**Mean nearest-neighbour distance, density and band gap across crystals of three elements**

The following table gathers the mean nearest-neighbour distance, density and band gap of 16 crystals of three elements. All values come from calculations with PW91, carried out in GPAW.

```json
[
  {"crystal": "LiZn2Ni", "structure": "Heusler", "mean nearest-neighbour distance (Å)": 2.545, "density (g/cm³)": 6.422, "band gap (eV)": 0.0},
  {"crystal": "ScZn2Ni", "structure": "Heusler", "mean nearest-neighbour distance (Å)": 2.677, "density (g/cm³)": 6.588, "band gap (eV)": 0.0},
  {"crystal": "Hf2TiSi6", "structure": "C222", "mean nearest-neighbour distance (Å)": 2.630, "density (g/cm³)": 6.728, "band gap (eV)": 0.0},
  {"crystal": "TiAlNi2", "structure": "Heusler", "mean nearest-neighbour distance (Å)": 2.553, "density (g/cm³)": 6.231, "band gap (eV)": 0.0},
  {"crystal": "MnRh2Sn", "structure": "Heusler", "mean nearest-neighbour distance (Å)": 2.729, "density (g/cm³)": 10.063, "band gap (eV)": 0.0},
  {"crystal": "NbW2C3", "structure": "P3m1", "mean nearest-neighbour distance (Å)": 2.013, "density (g/cm³)": 10.479, "band gap (eV)": 0.0},
  {"crystal": "MgHgSe2", "structure": "P3m1", "mean nearest-neighbour distance (Å)": 2.633, "density (g/cm³)": 5.526, "band gap (eV)": 0.3},
  {"crystal": "GaCuS2", "structure": "I-42d", "mean nearest-neighbour distance (Å)": 2.321, "density (g/cm³)": 4.231, "band gap (eV)": 0.6},
  {"crystal": "K5AgS3", "structure": "P-62m", "mean nearest-neighbour distance (Å)": 2.897, "density (g/cm³)": 2.208, "band gap (eV)": 1.2},
  {"crystal": "Zn2SeS", "structure": "R3m", "mean nearest-neighbour distance (Å)": 2.385, "density (g/cm³)": 4.621, "band gap (eV)": 1.3},
  {"crystal": "CuBS2", "structure": "I-42d", "mean nearest-neighbour distance (Å)": 2.037, "density (g/cm³)": 4.013, "band gap (eV)": 1.8},
  {"crystal": "LiTaO3", "structure": "R3c", "mean nearest-neighbour distance (Å)": 1.958, "density (g/cm³)": 7.206, "band gap (eV)": 3.7},
  {"crystal": "LiNbO3", "structure": "R-3", "mean nearest-neighbour distance (Å)": 1.938, "density (g/cm³)": 4.306, "band gap (eV)": 4.0},
  {"crystal": "Sc2BiF9", "structure": "Cmmm", "mean nearest-neighbour distance (Å)": 2.056, "density (g/cm³)": 3.427, "band gap (eV)": 4.5},
  {"crystal": "LaLuF6", "structure": "P2/m", "mean nearest-neighbour distance (Å)": 2.289, "density (g/cm³)": 5.486, "band gap (eV)": 6.4},
  {"crystal": "SrCaF4", "structure": "R-3m", "mean nearest-neighbour distance (Å)": 2.411, "density (g/cm³)": 3.695, "band gap (eV)": 6.9}
]
```

In most cases, a crystal with a higher density has a smaller band gap, though this should be read as a tendency rather than a strict rule. Looking closely, LaLuF6 and K5AgS3 do not fit the pattern. The density is 5.486 g/cm³ for LaLuF6 and 2.208 g/cm³ for K5AgS3, while the band gap is 6.4 eV for LaLuF6 and 1.2 eV for K5AgS3, so the band gap of LaLuF6 is larger. Another case of this kind is LiTaO3 set beside MgHgSe2: the density of LiTaO3 is higher (7.206 g/cm³ versus 5.526 g/cm³), whereas its band gap is larger, 3.7 eV against 0.3 eV for MgHgSe2. The density ranges from 2.208 g/cm³ for K5AgS3 up to 10.479 g/cm³ for NbW2C3. Although the density of MgHgSe2, 5.526 g/cm³, is close to that of LaLuF6, 5.486 g/cm³, the band gap of the two is clearly different: 0.3 eV against 6.4 eV. Splitting the table into the 4 crystals that contain sulfur and those that do not, we find mean values of the density of 3.768 g/cm³ and 6.346 g/cm³ respectively.